The table lists the Young's modulus, density, bulk modulus and transverse speed of sound of 11 crystals that contain niobium, calculated with MACE-MPA-0 in MACE.

```json
[
  {"crystal": "Ta2Nb3C5", "structure": "C2/m", "Young's modulus (GPa)": 494, "density (g/cm³)": 10.3, "bulk modulus (GPa)": 353.91, "transverse speed of sound (km/s)": 4.36},
  {"crystal": "Nb5C2N3", "structure": "R-3m", "Young's modulus (GPa)": 203, "density (g/cm³)": 7.9, "bulk modulus (GPa)": 301.33, "transverse speed of sound (km/s)": 3.04},
  {"crystal": "NbMo", "structure": "P4/nmm", "Young's modulus (GPa)": 182, "density (g/cm³)": 9.3, "bulk modulus (GPa)": 243.32, "transverse speed of sound (km/s)": 2.66},
  {"crystal": "TaNb3N4", "structure": "P3m1", "Young's modulus (GPa)": 118, "density (g/cm³)": 8.3, "bulk modulus (GPa)": 221.88, "transverse speed of sound (km/s)": 2.24},
  {"crystal": "Ti2TaNbO8", "structure": "Immm", "Young's modulus (GPa)": 207, "density (g/cm³)": 6.0, "bulk modulus (GPa)": 195.69, "transverse speed of sound (km/s)": 3.61},
  {"crystal": "NbCuO3", "structure": "R-3c", "Young's modulus (GPa)": 160, "density (g/cm³)": 5.9, "bulk modulus (GPa)": 192.94, "transverse speed of sound (km/s)": 3.16},
  {"crystal": "HfNb3Si3Ge", "structure": "Pm", "Young's modulus (GPa)": 224, "density (g/cm³)": 7.9, "bulk modulus (GPa)": 182.61, "transverse speed of sound (km/s)": 3.30},
  {"crystal": "HfNbAl4C6", "structure": "C2/m", "Young's modulus (GPa)": 191, "density (g/cm³)": 5.8, "bulk modulus (GPa)": 171.39, "transverse speed of sound (km/s)": 3.56},
  {"crystal": "ZrTi2NbSi4", "structure": "Pm", "Young's modulus (GPa)": 230, "density (g/cm³)": 5.2, "bulk modulus (GPa)": 155.91, "transverse speed of sound (km/s)": 4.21},
  {"crystal": "HfTiNb2Si4", "structure": "R3m", "Young's modulus (GPa)": 164, "density (g/cm³)": 6.4, "bulk modulus (GPa)": 122.34, "transverse speed of sound (km/s)": 3.17},
  {"crystal": "LaMg2NbO6", "structure": "C2/m", "Young's modulus (GPa)": 111, "density (g/cm³)": 4.5, "bulk modulus (GPa)": 118.98, "transverse speed of sound (km/s)": 3.03}
]
```

The density is highest for Ta2Nb3C5 and lowest for LaMg2NbO6, at 10.3 g/cm³ and 4.5 g/cm³. A higher bulk modulus tends to go with a higher density.

Exceptions exist. For Ti2TaNbO8, the bulk modulus is 195.69 GPa and the density 6.0 g/cm³, for HfNb3Si3Ge they are 182.61 GPa and 7.9 g/cm³, so the bulk modulus of Ti2TaNbO8 is higher while its density is lower. One more counterexample is given by NbCuO3 and HfTiNb2Si4. The bulk modulus of NbCuO3, 192.94 GPa, is higher than the 122.34 GPa of HfTiNb2Si4, yet the density of NbCuO3, 5.9 g/cm³, is lower than the 6.4 g/cm³ of HfTiNb2Si4. Averaged over the 3 crystals that contain oxygen, the density is 5.5 g/cm³, against 7.6 g/cm³ for the others.